The calculations used PBEsol in VASP 6.6.1 and cover 10 crystals of space group P-6m2. For each, the table gives the shear modulus, elastic constant C12 and elastic constant C13.

```
crystal    shear modulus (GPa)  C12 (GPa)  C13 (GPa)
WN2                     239.82     194.45     216.00
Al3Ru3W2                 72.65     165.65     170.60
TaAlMoC                 130.20      87.59     148.28
Cu3Pd3Sn2                47.29     122.45     117.85
ZrTaAlC                 109.36      96.15     105.33
Zn3Pt                    44.89      94.97     100.17
LuY2ScO6                 68.11     140.75      99.36
Ag3Pd                    43.97     117.34      87.41
BaAlSi                   38.99      35.49      23.53
K2ZnCdP2                 24.17      40.92      10.98
```

There is a tendency for the elastic constant C13 to be higher where the elastic constant C12 is higher. The tendency does not hold for LuY2ScO6 and TaAlMoC. Although LuY2ScO6 has a higher elastic constant C12, 140.75 GPa compared with 87.59 GPa, its elastic constant C13 of 99.36 GPa is lower than the 148.28 GPa of TaAlMoC. Ag3Pd and Zn3Pt likewise run against the tendency. With 117.34 GPa, Ag3Pd has a higher elastic constant C12 than Zn3Pt, which has 94.97 GPa. Nevertheless, the elastic constant C13 of Ag3Pd is lower: 87.41 GPa versus 100.17 GPa.